For this exercise we computed the band gap on the k-point mesh and maximum atomic spin moment of 7 crystals of space group C2/m that contain fluorine with r2SCAN, using VASP, and collected the results in the following table. All calculations start from structures that were relaxed with PBE+U in a previous step. Zero stands for any gap under 0.1 eV. The column with the mean atomic mass is derived from the formula and does not come from the calculations.

| crystal | mean atomic mass (u) | gap on the k-point mesh (eV) | max. spin moment of an atom (μB) |
|---|---|---|---|
| RbKFeF5 | 34 | 2.8 | 4.25 |
| Sr2Zn2CoF10 | 37 | 2.0 | 2.76 |
| Ti4Mn2O9F2 | 28 | 2.0 | 4.57 |
| RbKCoF5 | 35 | 1.2 | 3.20 |
| Li5NiF8 | 18 | 0.8 | 2.20 |
| Na5NiF8 | 23 | 0.0 | 2.16 |
| Li6V2NiF18 | 20 | 0.0 | 1.96 |

- The 3 crystals that contain nickel have a mean band gap on the k-point mesh of 0.3 eV, while the others average 2.0 eV.
- Crystals with a larger maximum atomic spin moment tend to have a larger band gap on the k-point mesh as well.
- Contrary to this tendency, Ti4Mn2O9F2 has a larger maximum atomic spin moment than RbKFeF5 (4.57 μB against 4.25 μB), while its band gap on the k-point mesh is smaller (2.0 eV against 2.8 eV).